## Calculated values of effective hole mass, volume per atom and density for crystals that contain sulfur

For 18 crystals that contain sulfur, the effective hole mass, volume per atom and density were calculated with PBEsol, using VASP 6.6.1, and are given in the following table.

| crystal | structure | hole mass (mₑ) | volume per atom (Å³) | density (g/cm³) |
|---|---|---|---|---|
| Cd6TeSe3S2 | Cm | 0.2 | 27.9 | 5.466 |
| MgCd4HgSe4S2 | Cm | 0.2 | 26.8 | 5.438 |
| GaCuTeS | Cc | 0.2 | 22.2 | 5.483 |
| Zn2Cd4Se5S | P3m1 | 0.2 | 25.7 | 5.431 |
| Zn2Cd2Se3S | Pm | 0.2 | 24.4 | 5.314 |
| Zn3Cd2HgS6 | Pm | 0.3 | 22.0 | 5.127 |
| ZnCd2HgS4 | P1 | 0.3 | 23.4 | 5.480 |
| ZnCd5S6 | R3 | 0.3 | 23.8 | 4.771 |
| Ba4Zr3HfS12 | P-1 | 0.3 | 24.2 | 4.763 |
| Zn3CdS2O2 | Amm2 | 0.4 | 17.1 | 4.906 |
| CrAuS2 | R-3m | 0.4 | 18.3 | 7.115 |
| MgZn2HgS4 | P3m1 | 0.4 | 21.5 | 4.667 |
| AlGaHgS4 | I-4 | 0.4 | 22.1 | 4.561 |
| Ca2Mg4Se3S3 | P2/m | 0.4 | 20.4 | 3.456 |
| Cu2S | Pn-3m | 0.5 | 19.3 | 4.559 |
| In3SbS3 | R3c | 0.7 | 24.6 | 5.414 |
| NaLi2Y3S6 | C2/m | 0.9 | 20.5 | 3.348 |
| ZnCu2SiS4 | I-4 | 0.9 | 17.6 | 4.117 |

With respect to the volume per atom, the extremes are Cd6TeSe3S2 at 27.9 Å³ and Zn3CdS2O2 at 17.1 Å³. Crystals with a larger volume per atom tend to have a smaller effective hole mass. The tendency does not hold for In3SbS3 and Zn3Cd2HgS6. With a volume per atom of 24.6 Å³, In3SbS3 exceeds Zn3Cd2HgS6 (22.0 Å³), but the effective hole mass of In3SbS3, 0.7 mₑ, is larger than that of Zn3Cd2HgS6, 0.3 mₑ. The volume per atom hardly distinguishes Ba4Zr3HfS12 from In3SbS3 (24.2 Å³ against 24.6 Å³). The effective hole mass, however, is 0.3 mₑ for Ba4Zr3HfS12 and 0.7 mₑ for In3SbS3.